**Computed lattice parameter c and bulk modulus across crystals of space group Cmmm that contain fluorine**

The calculations used SevenNet-0 in SevenNet 0.13.0 and cover 9 crystals of space group Cmmm that contain fluorine. For each, the table gives the lattice parameter c and bulk modulus.

| crystal | c (Å) | bulk modulus (GPa) |
|---|---|---|
| Na2PrTe2F | 4.69 | 29 |
| Na2YTe2F | 4.54 | 30 |
| Na2YSe2F | 4.45 | 49 |
| Na2YS2F | 4.41 | 54 |
| MgCoF4 | 3.15 | 77 |
| MnFeF4 | 3.35 | 80 |
| MgZnF4 | 3.15 | 93 |
| FeCoF4 | 3.27 | 96 |
| CoPdF4 | 3.33 | 98 |

- CoPdF4 shows the highest bulk modulus, 98 GPa. At the other end, Na2PrTe2F has the lowest bulk modulus, 29 GPa.
- On the whole, the bulk modulus and the lattice parameter c move in opposite directions, with a higher bulk modulus mostly matching a smaller lattice parameter c.
- A departure from this pattern appears for CoPdF4 and MgCoF4. The bulk modulus is higher for CoPdF4 (98 GPa) than for MgCoF4 (77 GPa), yet the lattice parameter c is larger for CoPdF4 (3.33 Å) than for MgCoF4 (3.15 Å).
- Moving one element down its group gives the series Na2YS2F 54 GPa, Na2YSe2F 49 GPa, Na2YTe2F 30 GPa, and the bulk modulus drops at every step.
- For the 4 crystals that contain sodium, the mean bulk modulus is 40 GPa. The remaining crystals average 89 GPa.